Table of mean nearest-neighbour distance and density for crystals of space group P4/mmm

The values of mean nearest-neighbour distance and density shown here for 10 crystals of space group P4/mmm come from PBEsol calculations carried out in Quantum ESPRESSO 7.5. No calculation is needed for the mean atomic mass, which is fixed by the chemical formula.

```
crystal    mean atomic mass (u)  mean nearest-neighbour distance (Å)  density (g/cm³)
Sc2SbP                    60.66                                 2.77            4.715
Sc2SbAs                   71.65                                 2.81            5.358
LaY                      113.91                                 3.57            5.765
La2PSe                    96.94                                 2.99            5.977
Sb                       121.76                                 3.05            7.055
GePb3S4                  102.81                                 2.80            7.066
BaCaHf2O6                 63.04                                 2.21            7.534
La2In8Rh                 118.12                                 3.05            8.052
TiTaW2                   149.12                                 2.75           15.446
NiIr                     125.46                                 2.57           16.960
```

The density is highest for NiIr and lowest for Sc2SbP, at 16.960 g/cm³ and 4.715 g/cm³ respectively. On the whole, crystals with a higher mean atomic mass also have a higher density, though the trend is not strict.

One exception is LaY against BaCaHf2O6: LaY has the higher mean atomic mass (113.91 u against 63.04 u), yet its density is lower, at 5.765 g/cm³ compared with 7.534 g/cm³. The lower density of LaY comes from the room its atoms take up. They occupy 32.8 Å³ each, compared with 13.9 Å³ in BaCaHf2O6, which more than offsets their greater mass.